## Crystals that contain oxygen: density, mean nearest-neighbour distance and effective hole mass

The table lists the density, mean nearest-neighbour distance and effective hole mass of 15 crystals that contain oxygen, which we calculate with PBE in ABINIT.

```
crystal            density (g/cm³)  mean nearest-neighbour distance (Å)  hole mass (mₑ)
ZrSi2O6 (C2)                   2.7                               1.6670            4.28
YPO4 (I4_1/amd)                4.2                               1.6841            2.99
VGaSi2O8 (I-4m2)               4.4                               1.6853            1.83
NbAlSi2O8 (I-4m2)              4.2                               1.6917            1.96
SiGeO4 (I4_1md)                5.1                               1.7950            1.31
Li2GaInO4 (P-3m1)              4.3                               1.8633            1.50
Mg2TiSiO6 (R3)                 3.8                               1.8704            1.69
HfGeO4 (I4_1md)                7.7                               1.9272            1.81
LuAl2GaO6 (R3)                 6.4                               1.9336            3.22
Si2As2O (Cmc2_1)               3.5                               1.9528            0.79
Y2TaNbO8 (C2)                  6.4                               1.9645            1.81
HfTiPb2O6 (P4mm)               8.8                               2.0523            0.56
BaTiO3 (R3m)                   5.8                               2.0548            1.58
ZrO2 (fluorite)                6.1                               2.2177            0.72
Na3BrO (Pm-3m)                 2.8                               2.4951            1.46
```

The table places ZrSi2O6 at the top in effective hole mass, with 4.28 mₑ, and HfTiPb2O6 at the bottom, with 0.56 mₑ. Where the effective hole mass is larger, the mean nearest-neighbour distance is usually smaller. Y2TaNbO8 and SiGeO4 run against this tendency: Y2TaNbO8 has the larger effective hole mass of the two (1.81 mₑ against 1.31 mₑ), yet its mean nearest-neighbour distance, 1.9645 Å, is larger than that of SiGeO4, 1.7950 Å.

PBE typically overestimates volumes a little, so the densities it yields are slightly low.